**Exercise: outward shift of the neighbours, maximum atomic spin moment and maximum shift of a host atom of point defects in crystals that contain oxygen**

Below are 12 point defects in crystals that contain oxygen. Their outward shift of the neighbours, maximum atomic spin moment and maximum shift of a host atom were computed at the PBE level with VASP.

| crystal | crystal structure | defect | mean outward shift of neighbours (Å) | max. spin moment of an atom (μB) | max. shift of a host atom (Å) |
|---|---|---|---|---|---|
| MnCdO2 | C2/m | Cd-on-Mn antisite, cell of 32 atoms | 0.121 | 4.342 | 0.1 |
| MnO | R-3m | Mn vacancy, cell of 27 atoms | 0.258 | 4.343 | 0.3 |
| AlGaCu2O4 | P-3m1 | Cu-on-Ga antisite, cell of 32 atoms | 0.032 | 0.764 | 0.0 |
| Ga2CdO4 | spinel | Ga vacancy, cell of 27 atoms | 0.253 | 0.364 | 0.3 |
| Mg5Zn2O7 | C2/m | Mg vacancy (site 3 of 3), cell of 41 atoms | 0.164 | 0.177 | 0.2 |
| GaInO3 | R-3 | Ga vacancy, cell of 39 atoms | 0.220 | 0.401 | 0.3 |
| MgRh2O4 | spinel | Rh vacancy, cell of 27 atoms | 0.181 | 0.165 | 0.2 |
| BeSO4 | I-4 | Be vacancy, cell of 29 atoms | 0.053 | 0.280 | 0.3 |
| ZrV2H2O6 | – | H vacancy, sheet, cell of 32 atoms | 0.098 | 0.863 | 0.1 |
| MoSnO4 | Cmmm | Sn vacancy, cell of 23 atoms | 0.236 | 0.935 | 0.3 |
| MgIn2O4 | spinel | In vacancy, cell of 27 atoms | 0.218 | 0.379 | 0.2 |
| SnO2 | P4_2/mnm | Sn vacancy, cell of 23 atoms | 0.099 | 0.559 | 0.1 |

The maximum atomic spin moment ranges from 0.165 μB for the Rh vacancy in MgRh2O4 to 4.343 μB for the Mn vacancy in MnO. So the Mn vacancy in MnO has the largest value, and the Rh vacancy in MgRh2O4 has the smallest. Sorting by the maximum shift of a host atom does not put the maximum atomic spin moment in any clear order. The two quantities appear unrelated here.